For each of 9 crystals of space group C2, the table gives heat capacity at 300 K and lattice parameter c. The values come from calculations with PET-OMAD-S, carried out in UPET.

\begin{tabular}{lrr}
\hline
crystal & isobaric heat capacity at 300 K (J/(K·mol of atoms)) & c (Å) \\
\hline
ScInSi2O7 & 17.1 & 4.706 \\
YScSi2O7 & 17.1 & 4.687 \\
LaYNb2O8 & 20.0 & 5.128 \\
Ta3NbP4 & 21.8 & 4.687 \\
TaNb3P4 & 21.8 & 4.695 \\
Ta4AsP3 & 22.3 & 4.724 \\
Ta4As3P & 23.1 & 4.810 \\
TeSe & 24.5 & 7.338 \\
TeSe5 & 24.8 & 7.114 \\
\hline
\end{tabular}

The table shows a tendency for the lattice parameter c to be larger in crystals whose heat capacity at 300 K is higher. An exception is Ta3NbP4: its heat capacity at 300 K is higher than that of ScInSi2O7 (21.8 J/(K·mol of atoms) against 17.1 J/(K·mol of atoms)), but its lattice parameter c is smaller (4.687 Å against 4.706 Å). Heat capacity at 300 K: 22.3 J/(K·mol of atoms) (Ta4AsP3) against 20.0 J/(K·mol of atoms) (LaYNb2O8). Lattice parameter c: 4.724 Å (Ta4AsP3) against 5.128 Å (LaYNb2O8). Here too the heat capacity at 300 K of Ta4AsP3 is higher and its lattice parameter c is smaller, contrary to the tendency. For the 3 entries that contain oxygen, the mean heat capacity at 300 K is 18.1 J/(K·mol of atoms), compared with 23.1 J/(K·mol of atoms) for all other entries.